### Longitudinal speed of sound, Poisson's ratio and Debye temperature for crystals of space group Cm that contain selenium: calculated values

The table below gives the longitudinal speed of sound, Poisson's ratio and Debye temperature of 12 crystals of space group Cm that contain selenium, as calculated with PET-MAD-S 1.6 in UPET.

```
crystal	longitudinal speed of sound (km/s)	Poisson's ratio	elastic Debye temperature (K)
Pt2TeSe2S	2.8	0.25	191
Zn3HgTeSe3	3.6	0.32	211
Mg3Zn4Cd2Se9	4.2	0.32	244
Mg3Zn6Cd3Se8S4	4.4	0.33	254
Mg6Te5Se	3.9	0.33	204
Zn3Cd5Te2Se2S4	3.9	0.34	217
Zn2Cd3Se2S3	4.2	0.34	239
TiCu4GeSe3S3	4.5	0.35	268
Zn3Hg5Se4S4	3.4	0.36	183
ZnAg2SnSe3S	3.6	0.36	192
Hg4Te2SeS	2.8	0.37	134
Cd5PbTeSe5	2.7	0.40	120
```

The highest Debye temperature in the table is found for TiCu4GeSe3S3 (268 K), and the lowest for Cd5PbTeSe5 (120 K). The Debye temperature and the longitudinal speed of sound broadly rise together: the crystals with a higher Debye temperature mostly have a higher longitudinal speed of sound. This does not hold for Pt2TeSe2S and Zn3Hg5Se4S4. The Debye temperature of Pt2TeSe2S is higher (191 K against 183 K), but its longitudinal speed of sound is lower, at 2.8 km/s against 3.4 km/s. The Debye temperature is almost equal for Pt2TeSe2S (191 K) and ZnAg2SnSe3S (192 K), whereas the longitudinal speed of sound differs clearly, at 2.8 km/s against 3.6 km/s. It cannot be concluded from these calculations that all of the crystals can be made. Some of them have so far existed only on paper.